### Band gaps of crystals with the cubic perovskite structure

Calculated band gaps for 10 crystals with the cubic perovskite structure follow. Method: TASK, program: VASP. The crystal structures used here had been relaxed with r2SCAN. Unlike the other columns, mean atomic mass is fixed by the formula.

```
crystal  band gap (eV)  mean atomic mass (u)
TiPbSe3            0.0                 98.40
ZnTlF3             6.0                 65.35
BaSnO3             2.3                 60.81
PbTiO3             2.4                 60.61
BaNbO3             0.0                 55.65
BaZrO3             4.4                 55.31
KTaO3              3.2                 53.61
ZnAgF3             3.3                 46.05
RbZnF3             6.3                 41.57
KZnF3              6.4                 32.29
```

Mean band gap: 5.5 eV for the 4 crystals that contain zinc, 2.0 eV for the rest. The table shows mean atomic mass falling as band gap rises. Crystals with a larger band gap mostly have a lower mean atomic mass. Compare ZnTlF3 and BaNbO3: band gap is 6.0 eV and 0.0 eV, mean atomic mass is 65.35 u and 55.65 u. So ZnTlF3 has the larger band gap but the higher mean atomic mass.